Distance to the site's neighbours, density of states near the Fermi level, change in volume per atom and substitution energy for a set of point defects in crystals that contain copper

The table below lists the distance to the site's neighbours, density of states near the Fermi level, change in volume per atom and substitution energy of 14 point defects in crystals that contain copper, calculated with r2SCAN in the unnamed code.

| crystal | crystal structure | defect | mean distance to neighbours (Å) | DOS within 0.4 eV of the Fermi level (states/eV per atom) | change in volume (%) | substitution energy (eV) |
|---|---|---|---|---|---|---|
| Ti2CuSb3 | P-4m2 | As-doped, cell of 24 atoms | 2.7291 | 0.65 | −1.375 | −0.403 |
| Zr5CuPb3 | P6_3/mcm | Ni-doped, cell of 36 atoms | 2.7065 | 0.74 | −0.020 | −0.228 |
| Ti2Al2NiCu2Ir | P-4m2 | Zn-doped, cell of 32 atoms | 2.6000 | 0.52 | 0.478 | 0.114 |
| Cu2GeSe3 | Imm2 | Cl-doped, cell of 30 atoms | 2.5052 | 0.28 | 0.564 | 0.067 |
| La2Al7Cu | P4mm | Ag-doped, cell of 40 atoms | 2.5932 | 0.34 | 0.994 | 0.212 |
| CaCu2O3 | Pmmn | Sr-doped, cell of 48 atoms | 2.5296 | 0.27 | 1.053 | 0.341 |
| Al3NiCu | P3m1 | Pd-doped, cell of 45 atoms | 2.6082 | 0.19 | 1.077 | −0.225 |
| CuPSe | Pnma | Zn-doped, cell of 24 atoms | 2.4326 | 0.19 | 1.360 | −0.384 |
| Al3NiCuPt | R3m | Sn-doped, cell of 24 atoms | 2.7596 | 0.47 | 1.838 | 0.384 |
| CuAsS | Pnma | Mn-doped, cell of 24 atoms | 2.4426 | 0.13 | 1.969 | −0.212 |
| Cu3Sn | P6_3/mmc | Bi-doped, cell of 24 atoms | 2.8407 | 0.25 | 2.227 | 0.878 |
| Co2CuS4 | spinel | Ag-doped, cell of 28 atoms | 2.3815 | 0.43 | 2.319 | 0.927 |
| LaCuO3 | R-3c | S-doped, cell of 40 atoms | 2.1296 | 0.25 | 3.183 | 3.297 |
| SrCa2Cu3O6 | Cmmm | Cl-doped, cell of 24 atoms | 2.1890 | 0.16 | 5.755 | 1.908 |

There is a general tendency for the change in volume per atom and the substitution energy to rise together, though not in every case. This does not hold for Zn-doped CuPSe and Zn-doped Ti2Al2NiCu2Ir. Although Zn-doped CuPSe has a larger change in volume per atom, 1.360 % against 0.478 %, its substitution energy of −0.384 eV is lower than the 0.114 eV of Zn-doped Ti2Al2NiCu2Ir. Of all the crystals here, Cl-doped SrCa2Cu3O6 has the largest change in volume per atom (5.755 %), while As-doped Ti2CuSb3 has the smallest (−1.375 %). If you separate the 3 crystals that contain oxygen from the others, the mean change in volume per atom comes to 3.330 % for them and 1.039 % for the rest. These are neutral defects, and the energies count atoms as exchanged with the pure elements.